The table lists the degree of spin polarisation near the Fermi level, maximum atomic spin moment and density of states near the Fermi level of 13 crystals of space group P3m1, calculated with PBE in VASP. Structural relaxation was done separately, with PBEsol, prior to these calculations.

```json
[
  {"crystal": "ZrCr3CN3", "degree of spin polarisation (%)": 18.0, "max. spin moment of an atom (μB)": 0.4, "DOS within 0.2 eV of the Fermi level (states/eV per atom)": 0.628},
  {"crystal": "CoCuPt", "degree of spin polarisation (%)": 63.2, "max. spin moment of an atom (μB)": 1.7, "DOS within 0.2 eV of the Fermi level (states/eV per atom)": 0.929},
  {"crystal": "Al2Co5Cu", "degree of spin polarisation (%)": 44.6, "max. spin moment of an atom (μB)": 1.6, "DOS within 0.2 eV of the Fermi level (states/eV per atom)": 0.813},
  {"crystal": "AlCoAu", "degree of spin polarisation (%)": 36.2, "max. spin moment of an atom (μB)": 1.0, "DOS within 0.2 eV of the Fermi level (states/eV per atom)": 0.699},
  {"crystal": "CrFeAsP", "degree of spin polarisation (%)": 31.4, "max. spin moment of an atom (μB)": 2.2, "DOS within 0.2 eV of the Fermi level (states/eV per atom)": 0.594},
  {"crystal": "AlCoCu", "degree of spin polarisation (%)": 47.5, "max. spin moment of an atom (μB)": 1.0, "DOS within 0.2 eV of the Fermi level (states/eV per atom)": 0.835},
  {"crystal": "Co5CuPt2", "degree of spin polarisation (%)": 62.0, "max. spin moment of an atom (μB)": 1.9, "DOS within 0.2 eV of the Fermi level (states/eV per atom)": 0.881},
  {"crystal": "Co5CuAg2", "degree of spin polarisation (%)": 59.9, "max. spin moment of an atom (μB)": 1.7, "DOS within 0.2 eV of the Fermi level (states/eV per atom)": 0.798},
  {"crystal": "Ti3Ta3C4", "degree of spin polarisation (%)": 9.6, "max. spin moment of an atom (μB)": 0.3, "DOS within 0.2 eV of the Fermi level (states/eV per atom)": 0.606},
  {"crystal": "VMnCS", "degree of spin polarisation (%)": 6.7, "max. spin moment of an atom (μB)": 2.2, "DOS within 0.2 eV of the Fermi level (states/eV per atom)": 0.664},
  {"crystal": "Co5Ni2Cu", "degree of spin polarisation (%)": 66.8, "max. spin moment of an atom (μB)": 1.7, "DOS within 0.2 eV of the Fermi level (states/eV per atom)": 0.952},
  {"crystal": "AlCoAg", "degree of spin polarisation (%)": 43.6, "max. spin moment of an atom (μB)": 1.0, "DOS within 0.2 eV of the Fermi level (states/eV per atom)": 0.738},
  {"crystal": "MgZnCuO3", "degree of spin polarisation (%)": 40.3, "max. spin moment of an atom (μB)": 0.3, "DOS within 0.2 eV of the Fermi level (states/eV per atom)": 0.523}
]
```

As a rule, the density of states near the Fermi level is higher for the crystals whose degree of spin polarisation near the Fermi level is higher. MgZnCuO3 departs from the tendency relative to VMnCS: a higher degree of spin polarisation near the Fermi level (40.3 % against 6.7 %) with a lower density of states near the Fermi level (0.523 states/eV per atom against 0.664 states/eV per atom). The series AlCoCu 47.5 %, AlCoAg 43.6 %, AlCoAu 36.2 % replaces one element by the next one down its group. The degree of spin polarisation near the Fermi level decreases at every step.